Results for films that contain thallium: mean nearest-neighbour distance and work function

Using the unnamed code with PBE, we obtained the mean nearest-neighbour distance and work function of 10 films that contain thallium, listed in the table below.

```
crystal	crystal structure	film	mean nearest-neighbour distance (Å)	work function (eV)
Al2Tl2CoAu(11-20)	R-3m	8.4 Å	2.543	4.264
Tl2WCl6(111)	Fm-3m	11.6 Å	2.586	4.468
Al3TlAu4(100)	–	13 Å, Tl at the surface	2.639	3.839
Ti3TlAg2Ge3(10-10)	–	12 Å, Tl at the surface	2.645	3.541
Mg2Ti2GaTlAg2(110)	–	10 Å, Ga at the surface	2.818	4.055
MgTiTlAg(110)	–	10 Å, Tl at the surface	2.848	4.092
Mg2Ti2InTlAg2(110)	–	10 Å, In at the surface	2.857	4.094
Mg2Ti2TlAg2Pb(110)	–	10 Å, Pb at the surface	2.863	3.981
TlBiTe2(10-10)	R-3m	4.0 Å	3.074	4.831
NaTl(001)	Fd-3m	9.6 Å	3.329	2.886
```

The work function and the mean nearest-neighbour distance show no clear relation in this table. The mean nearest-neighbour distance is largest for NaTl(001) at 3.329 Å and smallest for Al2Tl2CoAu(11-20) at 2.543 Å.